# Calculated density of states near the Fermi level and volume per atom of crystals that contain bismuth

Calculations with PBE, carried out in VASP, give the density of states near the Fermi level and volume per atom of the 12 crystals that contain bismuth listed below. The mean atomic mass follows from the chemical formula alone and is not a result of the calculations. PBE usually gives volumes slightly larger than measured, and so densities slightly too low.

```
crystal                    DOS within 0.2 eV of the Fermi level (states/eV per atom)  volume per atom (Å³)  mean atomic mass (u)
Ga3Bi2P (Imm2)                                                                  0.09                 28.69                109.68
Ca4Ag2PbBi (R-3m)                                                               0.29                 27.93                 99.03
CaBiI (Fmmm)                                                                    0.30                 34.65                125.32
Li5Bi (R32)                                                                     0.40                 19.69                 40.61
LiNb2BiO6 (P4/mmm)                                                              0.41                 13.04                 49.77
Ga3Au3Bi2 (Pmm2)                                                                0.45                 24.93                152.25
CuAuSn4Bi4 (C2)                                                                 0.52                 27.91                157.13
NiCuSnBi (Pmm2)                                                                 0.52                 19.74                112.48
BiFeO3 (cubic perovskite)                                                       0.54                 11.48                 62.56
Sc3BBi (Pm-3m)                                                                  0.56                 20.62                 70.93
PtBi2 (CdI2 type)                                                               0.63                 28.03                204.35
TiBiO3 (R3m)                                                                    0.67                 12.95                 60.97
```

At one end of the range lies CaBiI, with a volume per atom of 34.65 Å³. At the other lies BiFeO3, with 11.48 Å³. A tendency can be seen for the mean atomic mass to be higher in crystals whose volume per atom is larger. An exception to the tendency is found in Ga3Bi2P and Ga3Au3Bi2, where the volume per atom is larger for Ga3Bi2P (28.69 Å³ versus 24.93 Å³) while the mean atomic mass of Ga3Bi2P is lower (109.68 u versus 152.25 u). Close in volume per atom (19.69 Å³ and 19.74 Å³), the crystals Li5Bi and NiCuSnBi are far apart in mean atomic mass, at 40.61 u and 112.48 u.